For 9 crystals that contain sulfur, the table lists bulk modulus and elastic constant C44. These are calculated values, obtained with PET-MAD-S 1.6+D3(BJ) in UPET 0.3.1. Just to be clear, the mean atomic masses are not computed results but are simply derived from the formulae.

```
crystal    structure  bulk modulus (GPa)  mean atomic mass (u)  C44 (GPa)
TiSnS4           I-4                20.3                 49.14         20
Al4Te2SeS       P3m1                28.2                 59.27         10
SiSnSe3S        P3m1                37.0                 69.29          9
BiSbS3           R3m                39.5                 85.38         21
Sn4SeS7         P3m1                39.6                 64.85         10
MgScS2I        I-4m2                53.6                 52.06         17
AlCd2AgS4      I-42m                65.1                 60.99         25
MgZn4SeS4        R3m                70.4                 49.30         22
Zn2GaCuS4      I-42m                79.0                 49.03         46
```

Of all the crystals here, Zn2GaCuS4 has the highest bulk modulus (79.0 GPa) and TiSnS4 the lowest (20.3 GPa). If you compare two crystals, the one with the higher elastic constant C44 usually has the higher bulk modulus as well. There are exceptions, such as TiSnS4 compared with Sn4SeS7. The elastic constant C44 is higher for TiSnS4, at 20 GPa rather than 10 GPa, and yet the bulk modulus is lower, at 20.3 GPa rather than 39.6 GPa.